# Table of band gaps for crystals of space group P6_3mc

In this round I calculated band gaps for 9 crystals of space group P6_3mc using Elk 10.4.9 with PBEsol, and I list the values here. The starting point was a set of structures relaxed earlier with PBE+D3(BJ). The mean atomic mass in the table is not a calculated result. It follows directly from the formula of each crystal.

| crystal | band gap (eV) | mean atomic mass (u) |
|---|---|---|
| ReTeS | 0.00 | 115.29 |
| SnSeS | 0.00 | 76.58 |
| MoTeS | 0.33 | 85.20 |
| MoSeS | 0.63 | 68.99 |
| WTeSe | 0.67 | 130.14 |
| WSeS | 0.76 | 98.29 |
| BiTeF | 0.93 | 118.53 |
| BiTeI | 1.10 | 154.49 |
| BiTeCl | 1.12 | 124.01 |

For the 3 entries that contain bismuth, I get a mean band gap of 1.05 eV. The other crystals give a mean of 0.40 eV. As far as I can see, the band gap tends to follow the mean atomic mass: where the mean atomic mass is higher, the band gap is usually larger too.

The trend fails for ReTeS and MoSeS. ReTeS leads in mean atomic mass, 115.29 u to 68.99 u, and yet its band gap of 0.00 eV is smaller than the 0.63 eV of MoSeS. Another exception comes from WTeSe and BiTeF. Although WTeSe has the higher mean atomic mass of the two (130.14 u versus 118.53 u), its band gap (0.67 eV) is smaller than that of BiTeF (0.93 eV).